Listed here are 8 crystals of space group P4/mmm that contain antimony with their mean nearest-neighbour distance, formation energy and density. These are calculated values, obtained with r2SCAN in VASP, not measurements.

| crystal | mean nearest-neighbour distance (Å) | formation energy (eV/atom) | density (g/cm³) |
|---|---|---|---|
| InSb2BrO4 | 2.32 | -1.51 | 6.596 |
| La4BiSbO4 | 2.63 | -2.99 | 6.759 |
| Li2BiSbS4 | 2.68 | -0.76 | 4.740 |
| GaSb | 2.70 | 0.20 | 6.284 |
| ScSb2S4I | 2.70 | -0.68 | 3.564 |
| AlSb | 2.72 | 0.31 | 4.840 |
| Ga2SbP | 2.72 | 0.14 | 5.927 |
| In2SbP | 2.91 | 0.03 | 6.413 |

- Broadly, the formation energy follows the mean nearest-neighbour distance: a larger mean nearest-neighbour distance mostly goes with a higher formation energy.
- One exception is In2SbP. Its mean nearest-neighbour distance is larger than that of GaSb (2.91 Å against 2.70 Å), yet its formation energy is lower (0.03 eV/atom against 0.20 eV/atom).
- The highest formation energy in the table belongs to AlSb (0.31 eV/atom). The lowest formation energy belongs to La4BiSbO4 (-2.99 eV/atom).